The net spin moment per atom and volume per atom of 12 crystals that contain cobalt are given in the table below. None of these values is measured: each was calculated with PBE+U in VASP 6.6.1.

```
crystal	net moment per atom (μB)	volume per atom (Å³)
Li2CrCoO4 (Imma)	0.00	8.62
Ba2CoP2O8 (C2/m)	0.00	16.61
Li2MnCoO4 (P2/c)	0.00	9.05
CoNi3Ag4O8 (C2/m)	0.06	10.99
CoIr3O6 (Cmmm)	0.26	11.52
MnCr4CoO8 (F-43m)	0.29	11.08
ScCoAgF6 (P321)	0.33	14.13
NaMnCoO4 (Pmmn)	0.43	11.54
CrCoAg2F7 (Imma)	0.55	13.98
Cs2Mn3CoF12 (R-3m)	0.56	17.02
Eu2Y3GaCo5 (Cmcm)	1.03	20.83
Eu12Co6Pb (Im-3)	4.33	30.57
```

The 7 crystals that contain oxygen have a mean net spin moment per atom of 0.15 μB, whereas the others have a mean of 1.36 μB. The data suggest that the volume per atom tends to increase with the net spin moment per atom, even if not every crystal follows this. MnCr4CoO8 and Ba2CoP2O8 are a case where the tendency fails, since MnCr4CoO8 has the larger net spin moment per atom (0.29 μB compared with 0.00 μB) but a volume per atom that is smaller (11.08 Å³ compared with 16.61 Å³).